### Mean nearest-neighbour distance and density of states near the Fermi level of crystals of space group P-6m2

The mean nearest-neighbour distance and density of states near the Fermi level of 9 crystals of space group P-6m2 fill the table below. None of these numbers is measured. VASP computes them all with PBEsol.

```
crystal   mean nearest-neighbour distance (Å)  DOS within 0.2 eV of the Fermi level (states/eV per atom)
Zr4AlCd                                 2.811                                                       0.86
Ti6PdIr                                 2.703                                                       1.40
NbRh6Mo                                 2.680                                                       0.69
AlAgAu4                                 2.673                                                       0.28
GaIr2Sb                                 2.602                                                       0.38
Al6CuIr                                 2.486                                                       0.33
V2SiP2S2                                2.317                                                       0.46
Ta2Nb3N5                                2.213                                                       0.08
Li2GaBC2                                2.007                                                       0.11
```

The highest density of states near the Fermi level belongs to Ti6PdIr (1.40 states/eV per atom) and the lowest to Ta2Nb3N5 (0.08 states/eV per atom). Where the mean nearest-neighbour distance is larger, the density of states near the Fermi level tends to be higher too. With a mean nearest-neighbour distance of 2.673 Å, AlAgAu4 outranks V2SiP2S2 at 2.317 Å. Its density of states near the Fermi level, however, comes out lower: 0.28 states/eV per atom for AlAgAu4 against 0.46 states/eV per atom for V2SiP2S2. Similar mean nearest-neighbour distances do not guarantee similar densities of states near the Fermi level. Ti6PdIr has 2.703 Å and 1.40 states/eV per atom, while AlAgAu4 has 2.673 Å and 0.28 states/eV per atom.